The table lists the volume per atom and minimum direct gap of 9 crystals that contain oxygen, calculated with LDA in Quantum ESPRESSO.

```json
[
  {"crystal": "Sr2MgSO6", "structure": "Fm-3m", "volume per atom (Å³)": 10.2, "minimum direct gap (eV)": 2.6},
  {"crystal": "HfSiO4", "structure": "I4_1/a", "volume per atom (Å³)": 9.4, "minimum direct gap (eV)": 5.1},
  {"crystal": "MgZn2O3", "structure": "P3m1", "volume per atom (Å³)": 11.4, "minimum direct gap (eV)": 1.3},
  {"crystal": "BaZr2PbO6", "structure": "Cm", "volume per atom (Å³)": 14.2, "minimum direct gap (eV)": 3.7},
  {"crystal": "Bi2SeO2", "structure": "I4/mmm", "volume per atom (Å³)": 17.8, "minimum direct gap (eV)": 1.5},
  {"crystal": "LiBiO3", "structure": "R-3c", "volume per atom (Å³)": 11.6, "minimum direct gap (eV)": 0.8},
  {"crystal": "TaAg3Sb2O9", "structure": "P-3m1", "volume per atom (Å³)": 11.8, "minimum direct gap (eV)": 1.4},
  {"crystal": "Ba3WO6", "structure": "Fm-3m", "volume per atom (Å³)": 16.8, "minimum direct gap (eV)": 2.7},
  {"crystal": "TiO2", "structure": "Fd-3m", "volume per atom (Å³)": 23.7, "minimum direct gap (eV)": 3.4}
]
```

HfSiO4 has the largest minimum direct gap in the table, at 5.1 eV, and LiBiO3 the smallest, at 0.8 eV. The minimum direct gap does not follow the volume per atom in any clear way here.